# Formation energy and band gap of crystals that contain bromine

The formation energy and band gap given here for 9 crystals that contain bromine are calculated values (optB88-vdW, VASP 6.6.1). The column of mean atomic masses follows from the formulas and requires no calculation of the crystals.

```
crystal	mean atomic mass (u)	formation energy (eV/atom)	band gap (eV)
ScV2BrN2 (P-6m2)	42.5	-1.12	0.0
K2BrCl (P4/mmm)	48.4	-2.10	4.4
Rb2BrCl (P4/mmm)	71.6	-2.12	4.4
InCuBrCl (Amm2)	73.4	-0.66	0.5
ZrAsBr (P3m1)	82.0	-1.11	1.5
InAgBrCl (Amm2)	84.5	-0.74	1.1
Cs2BrCl (P4/mmm)	95.3	-2.18	4.7
InAuBrCl (Amm2)	106.8	-0.60	0.0
Tl2BrCl (P4/mmm)	131.0	-1.13	1.9
```

The band gap in the series InCuBrCl 0.5 eV, InAgBrCl 1.1 eV, InAuBrCl 0.0 eV, where only one element changes down its group, shows no monotonic trend. With some exceptions, the crystals with a larger band gap are those with a lower formation energy. Compared with ScV2BrN2, InAgBrCl has a larger band gap (1.1 eV against 0.0 eV) and nevertheless a higher formation energy (-0.74 eV/atom against -1.12 eV/atom). Averaged over the 3 crystals that contain indium, the band gap is 0.5 eV, while the other crystals give a mean of 2.8 eV.